Computed mean nearest-neighbour distance and band gap for single layers

For 15 single layers, the mean nearest-neighbour distance and band gap were calculated with RPBE, using Quantum ESPRESSO 7.5. The results are given in the following table.

```
crystal  mean nearest-neighbour distance (Å)  band gap (eV)
WMoSe4                                2.5554          1.402
MoSe2                                 2.5591          1.373
InSe                                  2.7070          1.278
MoTe2                                 2.7554          1.010
WMoTe4                                2.7575          0.977
Mg2PBr                                2.5280          0.965
Zn2PBr                                2.4082          0.568
WTeS                                  2.5542          0.215
NbS2                                  2.4964          0.000
TaS2                                  2.4943          0.000
Hg2PBr                                2.6267          0.000
CuSnO2                                2.0490          0.000
VTeS                                  2.5007          0.000
SnTeS                                 2.7746          0.000
PbTeS                                 2.9487          0.000
```

Separating the 3 crystals that contain selenium from the others gave a mean band gap of 1.351 eV for the former and 0.311 eV for the latter. Within this set of crystals, the band gap and the mean nearest-neighbour distance showed no clear connection.